We used VASP with PBEsol to calculate the volume per atom, Young's modulus, elastic constant C11 and elastic constant C12 of 17 crystals of three elements. The table shows the values.

```
crystal,volume per atom (Å³),Young's modulus (GPa),C11 (GPa),C12 (GPa)
TiRu6W (P4/mmm),13.86,377,441.4,231
LaB2C2 (P4/mbm),11.33,296,438.1,179
Sc4InN5 (I4/mmm),11.49,349,416.1,90
ZrGeO4 (I4_1/a),10.40,243,407.0,175
YScN2 (P4/nmm),12.85,333,368.3,92
GaAlN2 (P3m1),10.92,284,363.2,133
HfIn3N4 (Pm-3m),12.61,182,299.1,123
Ca4As2O (I4/mmm),22.18,106,136.5,22
YAlAg2 (Heusler),19.11,58,115.2,85
La2Be3As4 (P-6m2),23.63,74,110.9,58
Ge3SnTe4 (R-3m),27.01,95,102.6,17
Mg2AlPd (F-43m),16.39,77,96.7,83
KZn4As3 (P4/mmm),21.25,44,95.6,16
SiGeSn6 (P-4m2),31.19,66,85.4,23
InAlSb2 (I-42d),31.79,63,70.8,37
Hg2TeSe (I-42d),31.70,39,56.7,41
Sn2SbCl (P-6m2),29.40,34,54.7,31
```

The volume per atom ranges from 10.40 Å³ for ZrGeO4 to 31.79 Å³ for InAlSb2. There is a tendency for the elastic constant C11 to decrease as the volume per atom increases. The tendency does not hold for TiRu6W and GaAlN2. Although the volume per atom of TiRu6W is larger (13.86 Å³ against 10.92 Å³), its elastic constant C11 is higher (441.4 GPa against 363.2 GPa). Ca4As2O and Mg2AlPd likewise depart from the trend. Of the two, Ca4As2O has the larger volume per atom (22.18 Å³ and 16.39 Å³). The elastic constant C11 of Ca4As2O (136.5 GPa) is nonetheless higher than that of Mg2AlPd (96.7 GPa). For the 3 crystals that contain tin, the mean volume per atom is 29.20 Å³, against 17.82 Å³ for the rest.